Calculation setup: PET-OMat-S, code UPET. The table gives densities for 13 crystals of space group C222. The mean atomic mass is not a calculated result. It follows directly from the formula.

| crystal | mean atomic mass (u) | density (g/cm³) |
|---|---|---|
| Ti2CrSi6 | 35.1 | 4.4 |
| Ti2NbAl6 | 38.9 | 3.8 |
| Fe2SeS | 55.7 | 5.2 |
| Ti2MoSi6 | 40.0 | 4.8 |
| Ta3Si2Ge4 | 98.8 | 10.3 |
| GaAlAs2 | 61.6 | 4.3 |
| TiSn3O8 | 44.3 | 5.4 |
| ScNb2VO8 | 34.1 | 4.3 |
| V3Si4As2 | 46.1 | 5.7 |
| AuPtGe8 | 97.3 | 8.5 |
| V2Zn5Al | 57.0 | 6.4 |
| TaNb3Si8 | 57.0 | 6.4 |
| Cr2MoGe6 | 70.6 | 8.0 |

Sorting by mean atomic mass roughly sorts by density as well, with a higher mean atomic mass usually meaning a higher density. Compare GaAlAs2 with TiSn3O8: mean atomic mass 61.6 u against 44.3 u, so GaAlAs2 has the higher mean atomic mass. Its density, 4.3 g/cm³, is still lower than the 5.4 g/cm³ of TiSn3O8. Although the atoms of GaAlAs2 are heavier than those of TiSn3O8, they occupy more space (23.68 Å³ per atom against 13.64 Å³). Since density is mean atomic mass divided by volume per atom, the larger volume gives GaAlAs2 the lower density. The highest density in the table belongs to Ta3Si2Ge4 (10.3 g/cm³), the lowest to Ti2NbAl6 (3.8 g/cm³).